Table of volume per atom, c-axis product of resistivity and mean free path and Drude plasma energy: crystals of space group I4_1/amd

Below are volume per atom, c-axis product of resistivity and mean free path and Drude plasma energy for 17 crystals of space group I4_1/amd. The values come from r2SCAN calculations run in the unnamed plane-wave code.

| crystal | volume per atom (Å³) | c-axis product of resistivity and mean free path (×10⁻¹⁶ Ω m²) | Drude plasma energy (eV) |
|---|---|---|---|
| MoB2 | 8.67 | 10.226 | 7.220 |
| TaB2 | 9.10 | 6.684 | 8.904 |
| NbB2 | 9.21 | 6.718 | 8.229 |
| CuPt | 13.60 | 11.199 | 4.402 |
| AlPt | 14.48 | 21.372 | 6.133 |
| PtRh | 14.51 | 4.689 | 8.010 |
| Si | 15.24 | 6.362 | 10.624 |
| Sc2O | 15.50 | 20.638 | 2.592 |
| Sc2N | 15.97 | 16.801 | 2.459 |
| TiAl | 16.22 | 18.081 | 2.881 |
| AlAg | 16.49 | 9.504 | 8.082 |
| NbAl | 16.80 | 8.315 | 4.475 |
| Al | 18.77 | 4.551 | 12.674 |
| CaSi2 | 20.45 | 33.351 | 4.070 |
| SrSi2 | 22.78 | 38.236 | 3.566 |
| LaGa2 | 23.80 | 16.980 | 3.864 |
| LaGe2 | 24.11 | 15.270 | 4.272 |

As a rule, where the c-axis product of resistivity and mean free path is larger, the Drude plasma energy is lower. CaSi2 and Sc2N go against this. CaSi2 has the larger c-axis product of resistivity and mean free path (33.351 ×10⁻¹⁶ Ω m² against 16.801 ×10⁻¹⁶ Ω m²), yet its Drude plasma energy is higher: 4.070 eV against 2.459 eV. Likewise, AlPt does not follow the rule when set against LaGa2. Its c-axis product of resistivity and mean free path is larger (21.372 ×10⁻¹⁶ Ω m² against 16.980 ×10⁻¹⁶ Ω m²), but its Drude plasma energy is higher (6.133 eV against 3.864 eV). Split the table into the 3 crystals that contain silicon and the rest. The mean c-axis product of resistivity and mean free path is 25.983 ×10⁻¹⁶ Ω m² in the first group and 12.216 ×10⁻¹⁶ Ω m² in the second.